Table of maximum shift of a host atom, outward shift of the neighbours and defect formation energy: point defects in crystals that contain aluminium

Each of the 19 point defects in crystals that contain aluminium below was calculated with PET-OMAD-S in UPET, and the table gives the resulting maximum shift of a host atom, outward shift of the neighbours and defect formation energy.

| crystal | crystal structure | defect | max. shift of a host atom (Å) | mean outward shift of neighbours (Å) | defect formation energy (eV) |
|---|---|---|---|---|---|
| Al2GaP3 | C222 | Al vacancy (site 3 of 3), cell of 23 atoms | 0.116 | -0.093 | 4.8 |
| AlInSe3 | R3c | Al vacancy, cell of 29 atoms | 0.369 | -0.003 | 3.8 |
| ZrAl3 | I4/mmm | Zr-on-Al antisite (site 1 of 3), cell of 40 atoms | 0.080 | 0.040 | 3.6 |
| AlGa2As2P | I-4m2 | Al vacancy, cell of 29 atoms | 0.316 | -0.310 | 3.5 |
| AlRu | P4/mmm | Ru-on-Al antisite, −2.4% biaxial strain in the (001) plane, cell of 32 atoms | 0.020 | -0.001 | 3.0 |
| LiAl2Rh | Heusler | Rh vacancy, cell of 31 atoms | 0.029 | 0.027 | 2.9 |
| Al5Sb2As2P | Cm | Al vacancy (next to 1 As, 1 P and 2 Sb), cell of 29 atoms | 0.454 | -0.301 | 2.8 |
| Al2Ga3InP3N3 | P31m | N vacancy, cell of 35 atoms | 0.486 | 0.037 | 2.3 |
| AlInP2 | P-4m2 | P-on-In antisite, cell of 32 atoms | 0.244 | -0.244 | 1.8 |
| AlCu2Sn | P-6m2 | Al vacancy, cell of 31 atoms | 0.149 | 0.081 | 1.7 |
| Al6Cu2Ru | P-3m1 | Ru vacancy, cell of 35 atoms | 0.045 | -0.003 | 1.2 |
| Na2Al2SiGe | P4mm | Na vacancy (next to 4 Al, 1 Ge, 4 Na and 4 Si), cell of 23 atoms | 0.119 | -0.050 | 1.0 |
| AlCu | R-3m | Cu vacancy, cell of 31 atoms | 0.055 | 0.004 | 0.8 |
| MgAlGaSe4 | I-4 | Ga-on-Al antisite, cell of 35 atoms | 0.027 | 0.018 | 0.6 |
| AlGeAsSe | P4/mmm | As-on-Se antisite, cell of 32 atoms | 0.077 | -0.068 | 0.6 |
| Al13Os4 | C2/m | Al vacancy (site 4 of 7), cell of 33 atoms | 0.497 | -0.109 | 0.6 |
| Al2Ga3P5 | R3m | Ga-on-Al antisite (site 2 of 2), cell of 30 atoms | 0.007 | -0.007 | 0.3 |
| AlGaAsN | P3m1 | Ga vacancy (4-fold site), cell of 31 atoms | 0.382 | 0.363 | 0.1 |
| La2Al2GaAs | Imm2 | As-on-Ga antisite, cell of 30 atoms | 0.040 | 0.037 | -0.5 |

No crystal here has a defect formation energy above that of the Al vacancy in Al2GaP3, which is 4.8 eV, and none has one below that of the As-on-Ga antisite in La2Al2GaAs, which is -0.5 eV. There is no clear connection here between the defect formation energy and the outward shift of the neighbours.

The energies listed are for neutral defects, where atoms are exchanged with the pure elements.